### Crystals that contain tin compared by band gap on the k-point mesh, formation energy, volume per atom and net spin moment per atom

For 7 crystals that contain tin we calculated the band gap on the k-point mesh, formation energy, volume per atom and net spin moment per atom with PBE+U, running VASP, and the results are summarised below. Zero stands for any gap under 0.1 eV.

| crystal | structure | gap on the k-point mesh (eV) | formation energy (eV/atom) | volume per atom (Å³) | net moment per atom (μB) |
|---|---|---|---|---|---|
| Gd10CoSn3 | P6_3/mmc | 0.00 | -0.368 | 29.55 | 5.282 |
| EuCo2NiSn2 | P-62m | 0.00 | -0.169 | 18.21 | 1.082 |
| GdCo4Ge2Sn4 | Fmm2 | 0.00 | -0.276 | 17.94 | 0.000 |
| Li4Mn5Sn3O16 | Cm | 0.23 | -2.075 | 11.40 | 0.679 |
| Li2Mn3SnO8 | Cc | 1.18 | -2.112 | 10.79 | 0.000 |
| KCrSn3O8 | Cm | 1.48 | -2.156 | 13.70 | 0.231 |
| FeSnP2O8 | P2_1/m | 1.64 | -2.389 | 12.79 | 0.000 |

EuCo2NiSn2 has the highest formation energy in the table (-0.169 eV/atom), and FeSnP2O8 the lowest formation energy (-2.389 eV/atom). Crystals with a higher formation energy tend to have a smaller band gap on the k-point mesh. Averaged over the 4 crystals that contain oxygen, the formation energy is -2.183 eV/atom. For the others it is -0.271 eV/atom.